### Films with (110) faces: computed electron affinity, band gap and ionisation energy

The table below gives the electron affinity, band gap and ionisation energy of 9 films with (110) faces, all calculated with rSCAN in VASP. Structure relaxation was done earlier, with PBE.

| crystal | crystal structure | film | electron affinity (eV) | band gap (eV) | ionisation energy (eV) |
|---|---|---|---|---|---|
| C(110) | diamond | 8.8 Å, H-capped | 0.73 | 2.501 | 3.2 |
| Na2BrF(110) | P4/mmm | 11.2 Å | 1.76 | 5.193 | 7.0 |
| MgTe(110) | zinc blende | 11.5 Å | 3.29 | 2.853 | 6.1 |
| PbS(110) | rock salt | 12.7 Å | 3.40 | 1.424 | 4.8 |
| Ba2Te3(110) | I4_1md | 7.0 Å | 3.45 | 0.912 | 4.4 |
| SiGe(110) | zinc blende | 21.8 Å, H-capped | 3.62 | 1.008 | 4.6 |
| PbSe(110) | rock salt | 17.6 Å | 3.84 | 1.051 | 4.9 |
| CdS(110) | zinc blende | 4.2 Å | 3.90 | 2.428 | 6.3 |
| AlSb(110) | zinc blende | 11.0 Å | 4.34 | 0.788 | 5.1 |

Crystals with a larger electron affinity mostly have a smaller band gap, though not without exceptions. Compare CdS(110) with Ba2Te3(110): electron affinity 3.90 eV against 3.45 eV, band gap 2.428 eV against 0.912 eV. The electron affinity of CdS(110) is larger, and still its band gap is larger.